The table below lists the mean nearest-neighbour distance and maximum zone-centre phonon frequency without LO shift of 19 crystals that contain thallium, all calculated with PBEsol in VASP 6.6.1.

<table>
<tr><th>crystal</th><th>structure</th><th>mean nearest-neighbour distance (Å)</th><th>max. phonon at Γ, no LO shift (cm⁻¹)</th></tr>
<tr><td>TlCu3O2</td><td>R-3m</td><td>1.9576</td><td>646.9</td></tr>
<tr><td>VTl3Se4</td><td>I-43m</td><td>2.5954</td><td>373.7</td></tr>
<tr><td>AlTlO2</td><td>Fd-3m</td><td>2.1286</td><td>960.5</td></tr>
<tr><td>Tl2Ru</td><td>Fddd</td><td>2.7573</td><td>202.7</td></tr>
<tr><td>AlTlAsP</td><td>Pmm2</td><td>2.4661</td><td>399.2</td></tr>
<tr><td>TaTl3Se4</td><td>I-43m</td><td>2.6960</td><td>273.2</td></tr>
<tr><td>CsTiTlBr6</td><td>P3m1</td><td>2.7042</td><td>251.4</td></tr>
<tr><td>Lu2TlAg</td><td>Heusler</td><td>3.1108</td><td>102.9</td></tr>
<tr><td>GaTlAsP</td><td>Pmm2</td><td>2.4659</td><td>311.2</td></tr>
<tr><td>TlCu2Se2</td><td>I4/mmm</td><td>2.6172</td><td>201.4</td></tr>
<tr><td>AlTlAsP</td><td>P3m1</td><td>2.4489</td><td>371.0</td></tr>
<tr><td>TlCu2S2</td><td>I4/mmm</td><td>2.5075</td><td>295.6</td></tr>
<tr><td>Li2TlSb</td><td>Heusler</td><td>3.0080</td><td>241.7</td></tr>
<tr><td>NaTlSb2Se4</td><td>C2/m</td><td>2.8630</td><td>176.8</td></tr>
<tr><td>CsTlF2</td><td>P4/mmm</td><td>2.8676</td><td>191.6</td></tr>
<tr><td>Tl2CdGeTe4</td><td>I-42m</td><td>2.8647</td><td>210.2</td></tr>
<tr><td>In2TlP3</td><td>P3m1</td><td>2.5546</td><td>320.5</td></tr>
<tr><td>Li2TlBiCl6</td><td>Fm-3m</td><td>2.9575</td><td>273.2</td></tr>
<tr><td>RbTlPtI6</td><td>F-43m</td><td>2.9341</td><td>187.1</td></tr>
</table>

No crystal in the table exceeds the mean nearest-neighbour distance of Lu2TlAg, which is 3.1108 Å, and none falls below that of TlCu3O2, which is 1.9576 Å. The mean nearest-neighbour distance and the maximum zone-centre phonon frequency without LO shift broadly move in opposite directions: the crystals with a larger mean nearest-neighbour distance are, for the most part, those with a lower maximum zone-centre phonon frequency without LO shift. This does not hold for every pair. Although the mean nearest-neighbour distance of Li2TlBiCl6 (2.9575 Å) is larger than that of TlCu2Se2 (2.6172 Å), the maximum zone-centre phonon frequency without LO shift of Li2TlBiCl6 is higher: 273.2 cm⁻¹ against 201.4 cm⁻¹.

Calculations of this kind do not show whether all of these crystals can be made, and some of them exist only on paper.